This page collects calculated ionisation energy, effective electron mass and effective hole mass for 6 single layers. The calculations were carried out in CP2K at the revPBE+D3(BJ) level.

<table>
<tr><th>crystal</th><th>ionisation energy (eV)</th><th>electron mass (mₑ)</th><th>hole mass (mₑ)</th></tr>
<tr><td>GeSnSe2S2</td><td>6.0</td><td>0.310</td><td>0.3</td></tr>
<tr><td>SnS2</td><td>7.0</td><td>0.383</td><td>0.4</td></tr>
<tr><td>BN</td><td>5.7</td><td>0.891</td><td>0.6</td></tr>
<tr><td>PbO</td><td>4.6</td><td>0.357</td><td>1.2</td></tr>
<tr><td>GaN</td><td>5.2</td><td>0.229</td><td>1.2</td></tr>
<tr><td>AlN</td><td>5.2</td><td>0.483</td><td>1.5</td></tr>
</table>

In general, the ionisation energy is lower where the effective hole mass is larger. An exception is found for AlN and PbO: the effective hole mass of AlN is larger (1.5 mₑ against 1.2 mₑ), yet its ionisation energy is higher (5.2 eV against 4.6 eV). Among the listed crystals, the ionisation energy is highest for SnS2, at 7.0 eV, and lowest for PbO, at 4.6 eV.